Computed maximum shift of a host atom, outward shift of the neighbours and defect formation energy of selected germanium vacancies

We calculated the maximum shift of a host atom, outward shift of the neighbours and defect formation energy of 11 germanium vacancies with SevenNet-l3i5, using SevenNet. The results are collected in the table.

| crystal | crystal structure | defect | max. shift of a host atom (Å) | mean outward shift of neighbours (Å) | defect formation energy (eV) |
|---|---|---|---|---|---|
| Ge3PbO8 | Immm | Ge vacancy (site 2 of 2), cell of 23 atoms | 0.421 | 0.06 | 10.06 |
| Si4Ge6SnPb | Pm | Ge vacancy (site 6 of 6), cell of 23 atoms | 0.393 | -0.30 | 1.65 |
| Si2Ge3Sn | Imm2 | Ge vacancy (next to 2 Ge and 2 Si), cell of 29 atoms | 0.503 | -0.34 | 2.22 |
| Ge | P6_3/mmc | Ge vacancy (site 1 of 2), cell of 31 atoms | 0.471 | -0.38 | 1.51 |
| Si3Ge3N8 | P-6 | Ge vacancy, cell of 27 atoms | 0.102 | 0.09 | 8.74 |
| Si3Ge13 | Cm | Ge vacancy (site 1 of 10), cell of 31 atoms | 0.458 | -0.33 | 1.73 |
| Si3Ge5 | Cm | Ge vacancy (site 10 of 10), cell of 31 atoms | 0.368 | -0.34 | 1.73 |
| SiGe5N8 | Pm | Ge vacancy (site 4 of 5), cell of 27 atoms | 0.126 | 0.04 | 9.09 |
| SiGe7 | Cmm2 | Ge vacancy (site 4 of 5), cell of 31 atoms | 0.424 | -0.36 | 1.57 |
| Li4GeO4 | Cmcm | Ge vacancy, cell of 35 atoms | 0.265 | 0.25 | 11.98 |
| Si2Ge3SnN8 | C2 | Ge vacancy (site 1 of 2), cell of 27 atoms | 0.205 | 0.09 | 8.02 |

The outward shift of the neighbours ranges from -0.38 Å for the Ge vacancy in Ge to 0.25 Å for the Ge vacancy in Li4GeO4. In most cases, the crystals with a larger outward shift of the neighbours are also those with a higher defect formation energy.

One exception is the Ge vacancy in Si4Ge6SnPb. Its outward shift of the neighbours is larger than that of the Ge vacancy in Si2Ge3Sn (-0.30 Å against -0.34 Å), and still its defect formation energy, at 1.65 eV, is lower than that of the Ge vacancy in Si2Ge3Sn, at 2.22 eV. Averaged over the 3 crystals that contain nitrogen, the outward shift of the neighbours is 0.07 Å. The remaining crystals give a mean of -0.22 Å.

The defect energies refer to neutral defects, with atoms exchanged with the pure elements.